# Maximum shift of a host atom, defect formation energy and outward shift of the neighbours across a set of point defects in crystals that contain zirconium

We start from 15 point defects in crystals that contain zirconium. For each of them the table gives the maximum shift of a host atom, defect formation energy and outward shift of the neighbours, calculated at the SevenNet-0+D3(BJ) level with SevenNet.

```
crystal	crystal structure	defect	max. shift of a host atom (Å)	defect formation energy (eV)	mean outward shift of neighbours (Å)
Zr2Hf3Se7S3	P3m1	Zr vacancy (site 1 of 2), cell of 59 atoms	1.02	5.4	-0.06
ZrS2	CdI2 type	Zr vacancy, cell of 26 atoms	0.93	1.8	0.14
ZrAg3Bi3S8	R-3m	Ag-on-S antisite (5-fold site), cell of 30 atoms	0.72	2.0	-0.04
Ba3ZrTi2O9	Cmm2	O vacancy (next to 1 Ti), cell of 29 atoms	0.34	5.4	0.34
ZrSe2	CdI2 type	Se vacancy, cell of 23 atoms	0.31	0.6	0.28
Zr3HfO8	I-42m	O vacancy (next to 1 Hf and 1 Zr), cell of 23 atoms	0.28	6.3	0.05
ZrHfSe4	P-3m1	Zr vacancy, cell of 35 atoms	0.27	6.5	-0.26
ZrHf3S8	P-3m1	S vacancy (site 2 of 4), cell of 35 atoms	0.22	3.3	0.21
Zr2Sn2Se3S5	Cm	Se-on-Sn antisite (next to 5 S and 1 Se), cell of 24 atoms	0.22	2.1	-0.04
ZrSiC2	P3m1	Zr vacancy (site 2 of 3), cell of 35 atoms	0.19	7.6	0.08
Zr3TiO8	Immm	Ti-on-Zr antisite (site 1 of 2), cell of 36 atoms	0.18	0.9	-0.10
BaZrO3	I4/mcm	Zr vacancy, cell of 29 atoms	0.17	16.0	0.06
Zr2HfSe6	P-3m1	Hf vacancy, cell of 35 atoms	0.12	6.4	-0.11
Zr2SeS3	P3m1	Se vacancy, cell of 23 atoms	0.09	2.6	0.09
ZrHf3O8	P-42m	Zr-on-Hf antisite (site 2 of 2), cell of 24 atoms	0.04	0.6	0.04
```

The outward shift of the neighbours ranges from -0.26 Å for the Zr vacancy in ZrHfSe4 to 0.34 Å for the O vacancy in Ba3ZrTi2O9. For these crystals, the defect formation energy and the outward shift of the neighbours appear to vary independently of each other. The defects are neutral, and their energies are for atoms exchanged with the pure elements.